## Maximum atomic spin moment and gap between filled and empty levels in point defects in crystals that contain fluorine, calculated values

The table lists the maximum atomic spin moment and gap between filled and empty levels of 6 point defects in crystals that contain fluorine, calculated with AM05 in VASP 6.6.1. Structural relaxation preceded these calculations and used r2SCAN.

| crystal | crystal structure | defect | max. spin moment of an atom (μB) | gap between filled and empty levels (eV) |
|---|---|---|---|---|
| MoBiF6 | R-3 | Pb-doped, cell of 32 atoms | 2.53 | 0.00 |
| CsBe2BO3F2 | R32 | Cl-doped, cell of 36 atoms | 0.26 | 0.05 |
| NaHF2 | R-3m | Pb-doped, cell of 32 atoms | 0.49 | 0.63 |
| RbBe2BO3F2 | R32 | F vacancy, cell of 35 atoms | 0.16 | 0.91 |
| KIF4 | I4/mcm | Se-doped, cell of 24 atoms | 0.50 | 0.99 |
| CaF2 | fluorite | Te-doped, cell of 24 atoms | 0.97 | 1.02 |

The largest gap between filled and empty levels is found for Te-doped CaF2 and the smallest for Pb-doped MoBiF6, with 1.02 eV and 0.00 eV. Sorting the table by gap between filled and empty levels leaves the maximum atomic spin moment without a clear pattern.